# Films that contain iron: work function and maximum atomic spin moment

For 15 films that contain iron I calculated the work function and maximum atomic spin moment with optB88-vdW, using SIESTA, and collected the results in the table below. Before these calculations, the structures had been relaxed with a different method, PBEsol.

| crystal | crystal structure | film | work function (eV) | max. spin moment of an atom (μB) |
|---|---|---|---|---|
| LaYFe2Si2(100) | – | 8 Å, Y at the surface | 3.07 | 1.42 |
| ZrFe2Si2(100) | I4/mmm | 3.8 Å | 4.50 | 1.47 |
| FeB(001) | Pnma | 7.9 Å | 4.84 | 1.81 |
| FeTe2(001) | Pnnm | 9.6 Å | 4.61 | 2.12 |
| FeCo4Ru(001) | – | 8 Å, Ru at the surface | 5.03 | 2.29 |
| Mn2Fe3(010) | Fmmm | 7.8 Å | 4.73 | 2.50 |
| Fe6GeSn(0001) | – | 8 Å, Ge at the surface | 4.52 | 2.53 |
| FeCo2(001) | – | 8 Å, Fe at the surface | 4.87 | 2.76 |
| FeNi2(001) | P2/m | 18.1 Å | 4.90 | 2.87 |
| Fe2NiPt(110) | Pmmm | 8.5 Å | 4.94 | 2.93 |
| FeNi(11-20) | WC type | 6.2 Å | 4.02 | 3.01 |
| Fe2CoPd(001) | Cmcm | 6.1 Å | 4.69 | 3.03 |
| MnFeCo4(001) | – | 8 Å, Mn at the surface | 4.69 | 3.27 |
| Mn3FeTe4(10-10) | P-3m1 | 10.6 Å | 4.68 | 3.79 |
| MnFeNiPd(110) | P4mm | 3.8 Å | 4.52 | 4.05 |

In this set, FeCo4Ru(001) has the largest work function, 5.03 eV, and LaYFe2Si2(100) the smallest, 3.07 eV. If you compare the maximum atomic spin moment column with the work function column, there is no clear pattern between them in this set.